### Transverse speed of sound, longitudinal speed of sound and shear modulus of crystals that contain yttrium

I ran MACE-MPA-0 calculations in MACE 0.3.16 for 7 crystals that contain yttrium, and the table collects the resulting transverse speed of sound, longitudinal speed of sound and shear modulus.

```
crystal            transverse speed of sound (km/s)  longitudinal speed of sound (km/s)  shear modulus (GPa)
YSc3InN5 (Imm2)                               4.805                                7.97                  126
YNbO4 (Cmmm)                                  3.724                                7.14                   69
La5Y3H8O8 (P-4m2)                             3.267                                5.85                   56
YAl3O6 (Pm)                                   3.674                                6.97                   53
YSc2Al3N6 (Cm)                                3.660                                7.82                   48
YS (rock salt)                                3.184                                5.70                   48
Y4Bi3Sb (Pm-3m)                               2.087                                3.63                   32
```

Of all the entries, YSc3InN5 comes out with the highest transverse speed of sound (4.805 km/s) and Y4Bi3Sb with the lowest (2.087 km/s). Crystals with a higher longitudinal speed of sound tend to have a higher transverse speed of sound as well, though this is a tendency rather than a strict rule. YSc2Al3N6 goes against this. Its longitudinal speed of sound is higher than that of YNbO4 (7.82 km/s against 7.14 km/s), yet its transverse speed of sound is lower (3.660 km/s against 3.724 km/s). YSc3InN5 and YSc2Al3N6 almost match in longitudinal speed of sound (7.97 km/s, 7.82 km/s), and still the transverse speed of sound separates them clearly (4.805 km/s, 3.660 km/s).